Table of crystals of space group I4/mmm with mean nearest-neighbour distance, Debye temperature and band gap

We calculate mean nearest-neighbour distance, Debye temperature and band gap for 12 crystals of space group I4/mmm with PBE, running SIESTA, and list the results below.

\begin{tabular}{lrrr}
\hline
crystal & mean nearest-neighbour distance (Å) & elastic Debye temperature (K) & band gap (eV) \\
\hline
C & 1.5357 & 1996.17 & 2.6 \\
Mg3Cu2O5 & 2.1156 & 669.34 & 0.0 \\
Li2NiH4 & 1.6950 & 421.40 & 0.3 \\
TiH2 & 1.9151 & 393.60 & 0.0 \\
ZrH2 & 2.0854 & 376.01 & 0.0 \\
BaO2 & 1.9200 & 317.33 & 2.4 \\
Sr4As2O & 2.7600 & 301.60 & 1.3 \\
Li2PtH4 & 1.8238 & 272.59 & 1.9 \\
Sr4Sb2O & 2.8689 & 258.55 & 1.1 \\
Li3AuBr4 & 2.7736 & 186.74 & 0.0 \\
Li3AuI4 & 3.0157 & 161.11 & 0.0 \\
Au & 2.9421 & 143.33 & 0.0 \\
\hline
\end{tabular}

- The Debye temperature is highest for C (1996.17 K) and lowest for Au (143.33 K).
- The table shows the mean nearest-neighbour distance mostly running against the Debye temperature: higher Debye temperature, smaller mean nearest-neighbour distance.
- Mg3Cu2O5 and Li2PtH4 do not fit the tendency. With the higher Debye temperature (669.34 K against 272.59 K), Mg3Cu2O5 still has the larger mean nearest-neighbour distance (2.1156 Å against 1.8238 Å).